Computed band gaps for crystals that contain fluorine

The table lists the band gaps of 13 crystals that contain fluorine, calculated with PBE in FLEUR. All calculations used structures relaxed beforehand with r2SCAN. Mean atomic masses follow directly from the formulas and are not calculation results.

| crystal | structure | mean atomic mass (u) | band gap (eV) |
|---|---|---|---|
| LiF | rock salt | 13 | 9.39 |
| BeF2 | P3_121 | 16 | 8.64 |
| MgF2 | fluorite | 21 | 6.56 |
| CaMgF4 | P4/mmm | 23 | 6.37 |
| KF | rock salt | 29 | 6.26 |
| SrClF | P4/nmm | 47 | 5.93 |
| BaSrCl2F2 | Imma | 56 | 5.65 |
| Cs3CdPb2F9 | P-3m1 | 73 | 3.78 |
| PbClF | P4/nmm | 87 | 3.46 |
| CsPbF3 | cubic perovskite | 79 | 2.78 |
| SnPbCl2F2 | P4mm | 72 | 2.62 |
| CsTlF3 | Fm-3m | 79 | 2.16 |
| SnPbBr2F2 | P4mm | 87 | 2.09 |

In most cases, the larger the band gap, the lower the mean atomic mass. Compared with SnPbCl2F2, PbClF has a larger band gap (3.46 eV versus 2.62 eV) and yet a higher mean atomic mass (87 u versus 72 u). Averaged over the 5 crystals that contain lead, the band gap is 2.95 eV, against 6.37 eV for the rest. Band gaps calculated with PBE are usually smaller than measured ones.